A look at electron affinity and band gap in films with (100) faces

For 11 films with (100) faces, we calculated the electron affinity and band gap with r2SCAN+rVV10, using the unnamed plane-wave code, and gathered the results in the table. Before these calculations, the structures had been relaxed with PBEsol.

| crystal | crystal structure | film | electron affinity (eV) | band gap (eV) |
|---|---|---|---|---|
| SrYCoO4(100) | I4mm | 7.4 Å | 3.141 | 0.29 |
| TiVO4(100) | P-42_1m | 9.1 Å | 5.469 | 0.32 |
| Mg4ZnO5(100) | C2/m | 17.2 Å | 3.855 | 0.57 |
| Al3Ga2Sb5(100) | C2 | 19.4 Å | 4.105 | 0.59 |
| AlIn2Cu3O6(100) | C2/m | 15.2 Å | 4.352 | 0.67 |
| Ga5Sb3AsN(100) | – | 8 Å, N at the surface | 3.950 | 0.98 |
| TaCrO4(100) | Pmn2_1 | 9.1 Å | 4.520 | 1.00 |
| NaLiAl2Se4(100) | C222_1 | 9.1 Å | 3.653 | 1.39 |
| Zr3S2O4(100) | – | 8 Å, S at the surface | 5.217 | 1.67 |
| SiGeN2O(100) | P2_1 | 9.6 Å | 3.619 | 3.42 |
| HfO2(100) | Pca2_1 | 7.8 Å | 2.989 | 4.54 |

No crystal in the table exceeds the electron affinity of TiVO4(100), at 5.469 eV, and none falls below that of HfO2(100), at 2.989 eV. In this table, band gap and electron affinity show no clear connection.